Point defects in crystals that contain oxygen: calculated maximum atomic spin moment and gap between filled and empty levels

We calculate the maximum atomic spin moment and gap between filled and empty levels of 6 point defects in crystals that contain oxygen with r2SCAN+D4 in the unnamed code, and the table below gives the results. The crystal structures come from an earlier relaxation with PBEsol.

| crystal | crystal structure | defect | max. spin moment of an atom (μB) | gap between filled and empty levels (eV) |
|---|---|---|---|---|
| MgZnO2 | R-3m | Mg vacancy, −1.5% biaxial strain in the (0001) plane, cell of 27 atoms | 0.18 | 0.00 |
| LuGaO3 | Cm | Lu vacancy (6-fold site), cell of 29 atoms | 0.50 | 0.00 |
| Gd2O3 | Ia-3 | Cl-doped, cell of 40 atoms | 6.88 | 0.43 |
| AlGa2InO6 | Cm | Ga vacancy (6-fold site), cell of 29 atoms | 0.65 | 0.06 |
| GaInO3 | R3 | 12.5% Zn | 0.10 | 0.00 |
| Zn3CdSO3 | Pm | Ag-doped, +1.5% biaxial strain in the (001) plane, cell of 32 atoms | 0.30 | 0.28 |

For the remaining crystals the mean gap between filled and empty levels is 0.24 eV, while for the 3 that contain gallium it is 0.02 eV. In most cases, a larger gap between filled and empty levels goes with a larger maximum atomic spin moment. The tendency does not hold for Ag-doped Zn3CdSO3 and the Lu vacancy in LuGaO3. Although Ag-doped Zn3CdSO3 has the larger gap between filled and empty levels of the two, 0.28 eV against 0.00 eV, its maximum atomic spin moment of 0.30 μB is smaller than the 0.50 μB of the Lu vacancy in LuGaO3.